For 10 crystals that contain indium, the formation energy, Debye temperature and elastic constant C12 were calculated with PBE+D3(BJ), using CP2K. The results are given in the table below. Unlike the other columns, the mean atomic mass comes from the formula alone, not from the calculations.

| crystal | structure | formation energy (eV/atom) | mean atomic mass (u) | elastic Debye temperature (K) | C12 (GPa) |
|---|---|---|---|---|---|
| AlInS3 | P6_3/mmc | -0.8761 | 47.60 | 354.9 | 82.3 |
| In2Te5 | I4/m | -0.2871 | 123.95 | 167.6 | 6.9 |
| InP | wurtzite | -0.1957 | 72.90 | 288.7 | 48.0 |
| In4SbP3 | I-42m | -0.1393 | 84.25 | 255.8 | 45.6 |
| GaIn2N3 | I-4m2 | -0.1092 | 56.90 | 419.3 | 60.6 |
| In4SbP3 | P-43m | -0.1004 | 84.25 | 252.2 | 45.2 |
| GaInSbAs | R3m | -0.0558 | 95.31 | 221.0 | 34.9 |
| Ga2In2Bi3As | R3m | 0.0366 | 133.87 | 158.0 | 36.8 |
| In2PN | P-4m2 | 0.0372 | 68.66 | 303.0 | 44.5 |
| AlInB2Sb4 | P-4m2 | 0.3761 | 81.31 | 286.4 | 38.3 |

In most cases, a higher mean atomic mass goes together with a lower elastic constant C12. Comparing In4SbP3 (I-42m) with In2PN shows an exception. The mean atomic mass of In4SbP3 (I-42m) is higher (84.25 u against 68.66 u), while its elastic constant C12 is higher (45.6 GPa against 44.5 GPa). Of the crystals in the table, AlInS3 has the highest elastic constant C12, at 82.3 GPa, and In2Te5 has the lowest, at 6.9 GPa.